Formation energy, density and density of states near the Fermi level of crystals that contain molybdenum from calculation

For 12 crystals that contain molybdenum, the formation energy, density and density of states near the Fermi level given in the table were obtained from PBE calculations performed with CP2K 2026.2.

```json
[
  {"crystal": "RuMo", "structure": "R-3m", "formation energy (eV/atom)": 0.134, "density (g/cm³)": 10.95, "DOS within 0.2 eV of the Fermi level (states/eV per atom)": 1.06},
  {"crystal": "AgIrWMo", "structure": "Pmm2", "formation energy (eV/atom)": 0.223, "density (g/cm³)": 15.44, "DOS within 0.2 eV of the Fermi level (states/eV per atom)": 0.71},
  {"crystal": "Ti2Mo2Si3Ge", "structure": "Pm", "formation energy (eV/atom)": -0.292, "density (g/cm³)": 6.01, "DOS within 0.2 eV of the Fermi level (states/eV per atom)": 0.56},
  {"crystal": "Mo2AlC", "structure": "P6_3/mmc", "formation energy (eV/atom)": -0.198, "density (g/cm³)": 7.18, "DOS within 0.2 eV of the Fermi level (states/eV per atom)": 0.50},
  {"crystal": "CrWMo2N4", "structure": "P-3m1", "formation energy (eV/atom)": -0.417, "density (g/cm³)": 10.32, "DOS within 0.2 eV of the Fermi level (states/eV per atom)": 0.49},
  {"crystal": "TaMo3", "structure": "Cmmm", "formation energy (eV/atom)": -0.071, "density (g/cm³)": 11.95, "DOS within 0.2 eV of the Fermi level (states/eV per atom)": 0.47},
  {"crystal": "WMo3N4", "structure": "P-3m1", "formation energy (eV/atom)": -0.425, "density (g/cm³)": 10.86, "DOS within 0.2 eV of the Fermi level (states/eV per atom)": 0.46},
  {"crystal": "HfMoCN", "structure": "P3m1", "formation energy (eV/atom)": -0.684, "density (g/cm³)": 11.17, "DOS within 0.2 eV of the Fermi level (states/eV per atom)": 0.36},
  {"crystal": "WMoO5", "structure": "Amm2", "formation energy (eV/atom)": -2.009, "density (g/cm³)": 6.40, "DOS within 0.2 eV of the Fermi level (states/eV per atom)": 0.33},
  {"crystal": "NbMoO5", "structure": "I4mm", "formation energy (eV/atom)": -2.111, "density (g/cm³)": 3.44, "DOS within 0.2 eV of the Fermi level (states/eV per atom)": 0.29},
  {"crystal": "MoGe2", "structure": "I4/mmm", "formation energy (eV/atom)": -0.071, "density (g/cm³)": 8.50, "DOS within 0.2 eV of the Fermi level (states/eV per atom)": 0.27},
  {"crystal": "ReMoO6", "structure": "P4mm", "formation energy (eV/atom)": -1.787, "density (g/cm³)": 5.73, "DOS within 0.2 eV of the Fermi level (states/eV per atom)": 0.17}
]
```

The highest formation energy in the table is found for AgIrWMo, at 0.223 eV/atom, and the lowest for NbMoO5, at -2.111 eV/atom. A higher formation energy is mostly found in crystals whose density of states near the Fermi level is also higher. Not all pairs follow the trend. For WMo3N4, the density of states near the Fermi level is higher than for MoGe2 (0.46 states/eV per atom against 0.27 states/eV per atom), while the formation energy of WMo3N4 (-0.425 eV/atom) is lower than that of MoGe2 (-0.071 eV/atom). Another case of this kind is Ti2Mo2Si3Ge, whose density of states near the Fermi level of 0.56 states/eV per atom exceeds the 0.47 states/eV per atom of TaMo3, yet whose formation energy of -0.292 eV/atom is lower than the corresponding -0.071 eV/atom. The 3 crystals that contain oxygen have a mean formation energy of -1.969 eV/atom, while the remaining ones average -0.200 eV/atom.